Below are 8 point defects in crystals that contain silicon with their gap between filled and empty levels and maximum atomic spin moment. Each value was computed in Quantum ESPRESSO at the LDA level.

```json
[
  {"crystal": "SnSiO4", "crystal structure": "Pc", "defect": "B-doped, cell of 24 atoms", "gap between filled and empty levels (eV)": 0.877, "max. spin moment of an atom (μB)": 0.34},
  {"crystal": "SiO2", "crystal structure": "P3_221", "defect": "Sb-doped, cell of 27 atoms", "gap between filled and empty levels (eV)": 0.323, "max. spin moment of an atom (μB)": 0.20},
  {"crystal": "Si5GeN8", "crystal structure": "I-4", "defect": "Si vacancy (site 2 of 2), cell of 55 atoms", "gap between filled and empty levels (eV)": 0.249, "max. spin moment of an atom (μB)": 0.34},
  {"crystal": "Li2Si2O5", "crystal structure": "Ccc2", "defect": "Cl-doped, cell of 36 atoms", "gap between filled and empty levels (eV)": 0.028, "max. spin moment of an atom (μB)": 0.10},
  {"crystal": "Si3Ge3N8", "crystal structure": "C2", "defect": "In-doped, cell of 28 atoms", "gap between filled and empty levels (eV)": 0.000, "max. spin moment of an atom (μB)": 0.09},
  {"crystal": "Si2GeO6", "crystal structure": "C2", "defect": "In-doped, cell of 36 atoms", "gap between filled and empty levels (eV)": 0.000, "max. spin moment of an atom (μB)": 0.11},
  {"crystal": "Si3N4", "crystal structure": "P31c", "defect": "N vacancy (site 4 of 4), cell of 27 atoms", "gap between filled and empty levels (eV)": 0.000, "max. spin moment of an atom (μB)": 0.05},
  {"crystal": "Si2CO6", "crystal structure": "C2", "defect": "Al-doped, cell of 36 atoms", "gap between filled and empty levels (eV)": 0.000, "max. spin moment of an atom (μB)": 0.09}
]
```

A larger gap between filled and empty levels usually goes with a larger maximum atomic spin moment in this table. The trend fails for Sb-doped SiO2 against the Si vacancy in Si5GeN8. Gap between filled and empty levels: 0.323 eV and 0.249 eV. Maximum atomic spin moment: 0.20 μB and 0.34 μB. The maximum atomic spin moment of Sb-doped SiO2 is smaller despite the larger gap between filled and empty levels.